# Data set: lattice parameter c, lattice parameter b and mean nearest-neighbour distance of crystals of space group Cmm2 that contain sulfur

This table lists the lattice parameter c, lattice parameter b and mean nearest-neighbour distance of 6 crystals of space group Cmm2 that contain sulfur. We calculate all values with MACE-MPA-0+D3(BJ) in MACE.

| crystal | c (Å) | b (Å) | mean nearest-neighbour distance (Å) |
|---|---|---|---|
| MgCd3Se2S2 | 5.96 | 8.43 | 2.5205 |
| ZnCd3Se2S2 | 5.90 | 8.34 | 2.4575 |
| BeCd3Se2S2 | 5.74 | 8.17 | 2.3178 |
| NbCu3Te2S2 | 5.62 | 8.07 | 2.3958 |
| NbCu3Se2S2 | 5.50 | 7.91 | 2.3515 |
| VCu3Se2S2 | 5.39 | 7.75 | 2.2743 |

At 5.96 Å, the lattice parameter c of MgCd3Se2S2 is the largest in the table. VCu3Se2S2 sits at the other end with 5.39 Å. The lattice parameter b and the lattice parameter c put the crystals in identical order, with no exception. The mean lattice parameter c is 5.87 Å among the 3 crystals that contain cadmium and 5.50 Å among the others.